Below you find the elastic constants C33 for 9 crystals that contain tungsten. The numbers are calculated values. We used PET-OMat-S in UPET. The mean atomic mass is not a calculated result. It follows from the formula.

```
crystal            mean atomic mass (u)  C33 (GPa)
CrWMoC2 (R3m)                     71.16     402.83
MgCdWGeO6 (R3)                    48.92     126.84
Ni4W (I4/m)                       83.72     300.47
Al10CuW (R-3)                     43.10     201.55
Zr3Al2W3C4 (P3m1)                 77.27     291.81
WSi2 (P6_222)                     80.00     368.85
NaLiHfWO6 (R3)                    48.83     214.10
TaNbWC3 (P3m1)                    82.29     475.61
WMoN2 (I4mm)                      76.95     235.34
```

Of all crystals here, TaNbWC3 has the highest elastic constant C33: 475.61 GPa. MgCdWGeO6 has the lowest elastic constant C33: 126.84 GPa. Compare the elastic constant C33 with the mean atomic mass. On the whole, a higher elastic constant C33 comes with a higher mean atomic mass. Take CrWMoC2 and Ni4W. The elastic constant C33 of CrWMoC2 is higher, 402.83 GPa against 300.47 GPa. But its mean atomic mass is lower, 71.16 u against 83.72 u.

A calculated crystal is not always a real one. Calculations of this kind do not show whether all of these can be made, and some exist only on paper.